# Calculated density, band gap and mean nearest-neighbour distance for crystals that contain bismuth

The table below lists the density, band gap and mean nearest-neighbour distance of 7 crystals that contain bismuth, calculated with PBEsol in ABINIT.

| crystal | structure | density (g/cm³) | band gap (eV) | mean nearest-neighbour distance (Å) |
|---|---|---|---|---|
| Cs3Bi2Br9 | P-3m1 | 4.8 | 2.4 | 3.035 |
| Li3BiO4 | Pmn2_1 | 5.1 | 1.4 | 1.960 |
| Au2SnBi | P-6m2 | 12.5 | 0.0 | 2.827 |
| AlInBi2 | R3m | 6.7 | 0.0 | 2.790 |
| KBiS2 | R-3m | 4.9 | 1.4 | 2.917 |
| Sc2BiBrO4 | P4/mmm | 5.1 | 2.2 | 2.171 |
| CaPbBi2 | P4/mmm | 9.4 | 0.0 | 3.433 |

The density ranged from 4.8 g/cm³ for Cs3Bi2Br9 to 12.5 g/cm³ for Au2SnBi. In most cases, the crystals with the higher density showed the smaller band gap. Comparing Sc2BiBrO4 with KBiS2 gave an exception. Sc2BiBrO4 had a higher density, 5.1 g/cm³ against 4.9 g/cm³, and still a band gap that was larger, 2.2 eV against 1.4 eV.